**A computational survey of effective electron mass, volume per atom, formation energy and band gap in crystals of space group P2 that contain oxygen**

For 10 crystals of space group P2 that contain oxygen, the table lists the effective electron mass, volume per atom, formation energy and band gap as computed with r2SCAN. I ran all calculations in VASP.

```
crystal      electron mass (mₑ)  volume per atom (Å³)  formation energy (eV/atom)  band gap (eV)
Si2GeSn3O12                 0.5                15.786                     -2.0223          3.148
TiSiGeO6                    3.2                16.631                     -2.6602          4.742
Zr2HfTiO8                   0.9                13.503                     -3.6759          3.431
SiGe3O8                     0.3                 8.778                     -2.0735          3.418
Nb2GaInO8                   1.4                11.389                     -2.5703          3.644
SiGeSnO6                    0.5                17.242                     -2.0465          3.604
ZrSiGeO6                    0.7                18.205                     -2.7346          5.155
HfSiGeO6                    0.6                17.918                     -2.7739          5.066
SiSn3O8                     0.2                10.769                     -2.0644          2.437
ScTa2InO8                   1.4                11.949                     -3.0799          4.181
```

I find the largest volume per atom for ZrSiGeO6 and the smallest for SiGe3O8, at 18.205 Å³ and 8.778 Å³ respectively. Crystals with a larger volume per atom tend to have a larger band gap as well.

An exception is found for Si2GeSn3O12 and Nb2GaInO8: the volume per atom of Si2GeSn3O12 is larger (15.786 Å³ against 11.389 Å³), yet its band gap is smaller (3.148 eV against 3.644 eV). Averaged over the 6 crystals that contain germanium, the volume per atom is 15.760 Å³. The remaining crystals average 11.902 Å³. Down the group, the volume per atom follows no single direction: TiSiGeO6 16.631 Å³, ZrSiGeO6 18.205 Å³, HfSiGeO6 17.918 Å³.